Computed effective electron mass, longitudinal speed of sound and formation energy of crystals that contain antimony

The table below contains 7 crystals that contain antimony. For each of them it gives the effective electron mass, longitudinal speed of sound and formation energy, which were calculated with r2SCAN using VASP 6.6.1.

| crystal | electron mass (mₑ) | longitudinal speed of sound (km/s) | formation energy (eV/atom) |
|---|---|---|---|
| Al2GaIn3Sb6 (P31m) | 0.056 | 4.05 | -0.2157 |
| AlIn4Sb5 (I-4m2) | 0.025 | 3.83 | -0.2349 |
| Al2Ga2SbAs3 (Cmm2) | 0.102 | 5.19 | -0.4347 |
| Al3SbAsP (P3m1) | 0.341 | 5.97 | -0.4785 |
| LaPtSb (half-Heusler) | 0.029 | 3.70 | -1.3138 |
| MgSb2O6 (P-42_1m) | 0.251 | 7.09 | -1.8845 |
| Rb2NbSbO6 (Fm-3m) | 0.335 | 7.60 | -2.2249 |

The longitudinal speed of sound ranges from 3.70 km/s for LaPtSb to 7.60 km/s for Rb2NbSbO6. Crystals with a higher longitudinal speed of sound mostly have a larger effective electron mass as well, though not in every case. Compare AlIn4Sb5 with LaPtSb. Although AlIn4Sb5 has the higher longitudinal speed of sound (3.83 km/s, against 3.70 km/s for LaPtSb), its effective electron mass of 0.025 mₑ is smaller than the 0.029 mₑ of LaPtSb. For the 4 crystals in the table that contain aluminium, the longitudinal speed of sound averages 4.76 km/s, while the remaining crystals average 6.13 km/s.